The table lists 11 crystals that contain ruthenium. For each, the mean nearest-neighbour distance and density of states near the Fermi level come from PBEsol calculations run in VASP.

<table>
<tr><th>crystal</th><th>structure</th><th>mean nearest-neighbour distance (Å)</th><th>DOS within 0.2 eV of the Fermi level (states/eV per atom)</th></tr>
<tr><td>RuSbO3</td><td>P4mm</td><td>2.03</td><td>0.438</td></tr>
<tr><td>RuMoCN</td><td>P-6m2</td><td>2.13</td><td>0.683</td></tr>
<tr><td>CoPtRuSi6</td><td>Imm2</td><td>2.32</td><td>0.212</td></tr>
<tr><td>Ru6SiGe</td><td>R-3m</td><td>2.47</td><td>1.186</td></tr>
<tr><td>Al6Cu2Ru</td><td>I4/mmm</td><td>2.49</td><td>0.396</td></tr>
<tr><td>CeRu2Si2</td><td>I4/mmm</td><td>2.53</td><td>1.127</td></tr>
<tr><td>TiGaNiRu</td><td>P4mm</td><td>2.55</td><td>0.389</td></tr>
<tr><td>TiRu</td><td>R-3m</td><td>2.60</td><td>0.795</td></tr>
<tr><td>Al3Ru</td><td>R-3m</td><td>2.61</td><td>0.458</td></tr>
<tr><td>Nb2CuRu</td><td>P4mm</td><td>2.65</td><td>0.671</td></tr>
<tr><td>Ta3NbRu4</td><td>I4/mmm</td><td>2.70</td><td>0.805</td></tr>
</table>

In this table the mean nearest-neighbour distance and the density of states near the Fermi level show no clear relation.